The table below lists the longitudinal speed of sound, minimum optical phonon frequency and shear modulus of 16 crystals that contain lanthanum, which I calculated with CHGNet 0.3.0 in the chgnet package.

| crystal | longitudinal speed of sound (km/s) | min. optical phonon at Γ (cm⁻¹) | shear modulus (GPa) |
|---|---|---|---|
| La2TiBiO6 (R3) | 3.9 | 83.71 | 15.4 |
| La2TiFeO6 (P4/mmm) | 6.2 | -226.80 | 58.5 |
| LaLu2AlO6 (Amm2) | 5.2 | 71.98 | 52.3 |
| La2NiSnO6 (P2_1/c) | 5.0 | 64.77 | 42.6 |
| LaLu2FeO6 (Amm2) | 5.2 | 65.11 | 46.1 |
| La2CoO4 (I4/mmm) | 4.9 | 83.26 | 35.2 |
| LaScRuBiO6 (R3) | 4.5 | 79.87 | 28.3 |
| KLaSn2O6 (P4/mmm) | 6.1 | -108.58 | 63.6 |
| LaScAlBiO6 (R3) | 5.5 | 91.75 | 56.6 |
| La3Al2FeO9 (P4/mmm) | 6.7 | -96.95 | 87.2 |
| LaPrV2O6 (P4/mmm) | 5.7 | -127.35 | 37.2 |
| La2ScFeO6 (P4/mmm) | 6.5 | -264.10 | 67.2 |
| NaLaTaAlO6 (F-43m) | 6.5 | -188.40 | 77.5 |
| LaFe2BiO6 (R3) | 4.5 | 73.86 | 40.9 |
| La2TiNiO6 (P4/mmm) | 6.0 | -27.42 | 52.6 |
| La2O3 (P-3m1) | 4.6 | 65.98 | 17.3 |

As a rule in this table, a higher longitudinal speed of sound goes together with a lower minimum optical phonon frequency. One pair that does not fit is LaScAlBiO6 (longitudinal speed of sound 5.5 km/s, minimum optical phonon frequency 91.75 cm⁻¹) and La2O3 (longitudinal speed of sound 4.6 km/s, minimum optical phonon frequency 65.98 cm⁻¹). The longitudinal speed of sound of LaScAlBiO6 is higher, and still its minimum optical phonon frequency is higher.

Of all entries, LaScAlBiO6 comes out with the highest minimum optical phonon frequency (91.75 cm⁻¹). The lowest minimum optical phonon frequency is that of La2ScFeO6, at -264.10 cm⁻¹. Taking only the 4 crystals that contain bismuth, I get a mean minimum optical phonon frequency of 82.30 cm⁻¹, against -57.38 cm⁻¹ for all other entries. I list imaginary phonon frequencies as negative numbers here. Wherever one appears, the structure is not stable as it stands.